### Surface energy and minimum direct gap of films with (100) faces

r2SCAN calculations in VASP 6.6.1 supply the surface energy and minimum direct gap for the 18 films with (100) faces of this table.

```json
[
  {"crystal": "CsCSN(100)", "crystal structure": "Pnma", "film": "12.3 Å", "surface energy (J/m²)": 0.14, "minimum direct gap (eV)": 4.9},
  {"crystal": "GaIn3Te4(100)", "crystal structure": "I-42m", "film": "12.4 Å", "surface energy (J/m²)": 0.17, "minimum direct gap (eV)": 0.5},
  {"crystal": "CsAuO(100)", "crystal structure": "Cmcm", "film": "8.7 Å", "surface energy (J/m²)": 0.26, "minimum direct gap (eV)": 1.4},
  {"crystal": "MgZn2Te3(100)", "crystal structure": "Imm2", "film": "8.7 Å", "surface energy (J/m²)": 0.33, "minimum direct gap (eV)": 2.6},
  {"crystal": "Cd3Se2S(100)", "crystal structure": "I-4m2", "film": "4.3 Å", "surface energy (J/m²)": 0.33, "minimum direct gap (eV)": 2.3},
  {"crystal": "Pb7SeS6(100)", "crystal structure": "C2/m", "film": "8.6 Å", "surface energy (J/m²)": 0.42, "minimum direct gap (eV)": 1.0},
  {"crystal": "Ag3PS4(100)", "crystal structure": "Pmn2_1", "film": "3.8 Å", "surface energy (J/m²)": 0.43, "minimum direct gap (eV)": 2.1},
  {"crystal": "Cd6TeS5(100)", "crystal structure": "C2", "film": "12.6 Å", "surface energy (J/m²)": 0.44, "minimum direct gap (eV)": 1.7},
  {"crystal": "CuSbS2(100)", "crystal structure": "Pnma", "film": "6.0 Å", "surface energy (J/m²)": 0.47, "minimum direct gap (eV)": 0.3},
  {"crystal": "CaZnBiF(100)", "crystal structure": "P4/nmm", "film": "8.4 Å", "surface energy (J/m²)": 0.47, "minimum direct gap (eV)": 0.4},
  {"crystal": "GaInSb2(100)", "crystal structure": "Pmn2_1", "film": "8.9 Å", "surface energy (J/m²)": 0.47, "minimum direct gap (eV)": 1.1},
  {"crystal": "Ga2InSbAs2(100)", "crystal structure": "Imm2", "film": "8.4 Å", "surface energy (J/m²)": 0.52, "minimum direct gap (eV)": 1.3},
  {"crystal": "Al4GaSb5(100)", "crystal structure": "Imm2", "film": "4.3 Å", "surface energy (J/m²)": 0.53, "minimum direct gap (eV)": 1.7},
  {"crystal": "SrZnAsF(100)", "crystal structure": "P4/nmm", "film": "4.1 Å", "surface energy (J/m²)": 0.69, "minimum direct gap (eV)": 1.3},
  {"crystal": "AlGa4As4P(100)", "crystal structure": "Imm2", "film": "8.0 Å", "surface energy (J/m²)": 0.78, "minimum direct gap (eV)": 1.4},
  {"crystal": "Al2PN(100)", "crystal structure": "P-4m2", "film": "12.4 Å", "surface energy (J/m²)": 0.98, "minimum direct gap (eV)": 1.5},
  {"crystal": "BaZrO3(100)", "crystal structure": "I4/mcm", "film": "11.9 Å", "surface energy (J/m²)": 1.32, "minimum direct gap (eV)": 4.1},
  {"crystal": "Sr2GaSbO6(100)", "crystal structure": "I4/m", "film": "11.0 Å", "surface energy (J/m²)": 1.42, "minimum direct gap (eV)": 1.5}
]
```

At 4.9 eV, the minimum direct gap of CsCSN(100) is the largest in the table. That of CuSbS2(100), at 0.3 eV, is the smallest. The surface energy and the minimum direct gap vary here without a clear connection.